### Electron affinity, ionisation energy and minimum direct gap of films with (100) faces

Values of electron affinity, ionisation energy and minimum direct gap for 10 films with (100) faces are given below. They were computed with SIESTA 5.4.2 using WC. Before the property calculations, each structure was relaxed with PBE.

```
crystal           crystal structure    film  electron affinity (eV)  ionisation energy (eV)  minimum direct gap (eV)
Pb3SeS2(100)                   Imm2   4.3 Å                    3.16                   4.881                    1.794
HfO2(100)                  P4_2/nmc   9.0 Å                    1.80                   4.986                    3.320
PdSeS(100)                   Pca2_1  11.7 Å                    4.59                   5.036                    0.598
LaAlO3(100)                  I4/mcm   5.4 Å                    1.88                   5.622                    3.833
ZrO2(100)                  P4_2/nmc   5.4 Å                    2.24                   4.858                    2.626
Cd3Hg2Te4Se(100)              I-4m2   7.0 Å                    3.90                   5.089                    1.188
SiGeO4(100)                    Cmmm  12.3 Å                    5.64                   8.033                    2.394
Ga4InAs5(100)                  Imm2   6.2 Å                    4.55                   4.971                    0.637
In5As2P3(100)                 I-4m2   8.6 Å                    3.91                   4.967                    1.062
Ga5Sb4As(100)                  Imm2   8.7 Å                    3.87                   4.550                    0.824
```

Of all entries, SiGeO4(100) has the largest electron affinity, at 5.64 eV, and HfO2(100) the smallest, at 1.80 eV. In most cases, the larger the electron affinity, the smaller the minimum direct gap.

One exception: electron affinity is 5.64 eV for SiGeO4(100) and 3.87 eV for Ga5Sb4As(100), while minimum direct gap is 2.394 eV for SiGeO4(100) and 0.824 eV for Ga5Sb4As(100), so the minimum direct gap of SiGeO4(100) is larger despite its larger electron affinity. The 4 crystals that contain oxygen have a mean electron affinity of 2.89 eV. For the others, the mean is 4.00 eV.